The table lists the minimum direct gaps of 15 crystals that contain oxygen, calculated with r2SCAN+D3(BJ) in VASP. Before these runs, PBEsol relaxes each crystal structure. The mean atomic mass column reflects the formula of each crystal, not a computed value.

```
crystal    structure  minimum direct gap (eV)  mean atomic mass (u)
SrCaO2         P-6m2                    3.876                  39.9
CdO         wurtzite                    0.151                  64.2
Al2O3           C2/m                    5.782                  20.4
ZnSiH2O4          Pm                    4.281                  19.9
Bi2TeCl2O      P-4m2                    1.120                 105.4
Bi2SCl2O       P-4m2                    1.926                  89.5
SnO2          P6_422                    2.688                  50.2
SrCaO2        P4/mmm                    3.817                  39.9
CO2            P2_13                    4.659                  14.7
CO2           P6_422                    7.060                  14.7
Ge2CO6          C222                    4.183                  28.1
KZn2BO3F2        R32                    4.366                  29.6
K2Sn2O3        I2_13                    1.445                  51.9
CsLiH2O2          Pm                    3.523                  29.0
Cu2O           Pn-3m                    0.827                  47.7
```

At 7.060 eV, the minimum direct gap of CO2 (P6_422) is the largest in the set. CdO has the smallest, 0.151 eV. The mean atomic mass and the minimum direct gap mostly move in opposite directions across the table. Bi2SCl2O and Cu2O go the other way. Bi2SCl2O has the higher mean atomic mass, 89.5 u against 47.7 u, and still its minimum direct gap is larger, 1.926 eV against 0.827 eV. The 3 crystals that contain carbon have a mean minimum direct gap of 5.301 eV, the others 2.817 eV.